### Table of bulk modulus and mean nearest-neighbour distance for crystals of space group P-3m1

The bulk modulus and mean nearest-neighbour distance in the following table are calculated values. They were obtained with PET-OMAD-S in UPET for 12 crystals of space group P-3m1.

| crystal | bulk modulus (GPa) | mean nearest-neighbour distance (Å) |
|---|---|---|
| CsRb2Cl3 | 18.9 | 3.38 |
| Li2MgAg3 | 54.5 | 2.72 |
| LiCu2AgTe2 | 59.1 | 2.65 |
| Zn2PbSe2S | 70.2 | 2.68 |
| La2SeO2 | 73.3 | 2.54 |
| Y3CuAu2 | 84.5 | 2.99 |
| NbGaC2 | 173.4 | 2.06 |
| YScInN3 | 174.7 | 2.31 |
| BeAl2Rh3 | 193.3 | 2.49 |
| Zr2MoN3 | 265.7 | 2.22 |
| Ta2VC3 | 302.0 | 2.15 |
| TaMoN2 | 336.7 | 2.19 |

- With 3.38 Å, the mean nearest-neighbour distance of CsRb2Cl3 is the largest in this table. The mean nearest-neighbour distance of NbGaC2, 2.06 Å, is the smallest.
- On the whole, the bulk modulus falls as the mean nearest-neighbour distance rises: where the mean nearest-neighbour distance is larger, the bulk modulus is mostly lower.
- Not every pair fits. Take Y3CuAu2 (mean nearest-neighbour distance 2.99 Å, bulk modulus 84.5 GPa) and LiCu2AgTe2 (mean nearest-neighbour distance 2.65 Å, bulk modulus 59.1 GPa): Y3CuAu2 has the larger mean nearest-neighbour distance, yet its bulk modulus is higher.